Films with (10-10) faces, calculated surface energy and mean nearest-neighbour distance

For 10 films with (10-10) faces, surface energy and mean nearest-neighbour distance were calculated with PET-OMat-S using UPET. The results are listed below.

| crystal | crystal structure | film | surface energy (J/m²) | mean nearest-neighbour distance (Å) |
|---|---|---|---|---|
| Zn5Au(10-10) | P-62m | 16.5 Å | 0.8 | 2.676 |
| LaZnNi(10-10) | P-62m | 6.3 Å | 1.0 | 2.670 |
| ZrSiC2(10-10) | P6_3mc | 5.7 Å | 1.0 | 1.913 |
| Al2Cu(10-10) | P-3m1 | 9.8 Å | 1.0 | 2.509 |
| AlCu(10-10) | R-3m | 4.8 Å | 1.1 | 2.480 |
| Ce2ZrO6(10-10) | P-3m1 | 13.0 Å | 1.2 | 2.164 |
| Ti(10-10) | hcp | 7.6 Å | 1.8 | 2.843 |
| Ni(10-10) | hcp | 8.6 Å | 2.1 | 2.427 |
| Zr2HfN3(10-10) | P-3m1 | 11.1 Å | 2.3 | 2.179 |
| Os(10-10) | hcp | 11.8 Å | 3.3 | 2.668 |

No clear link between surface energy and mean nearest-neighbour distance appears in these data. Mean nearest-neighbour distance is largest for Ti(10-10) (2.843 Å) and smallest for ZrSiC2(10-10) (1.913 Å).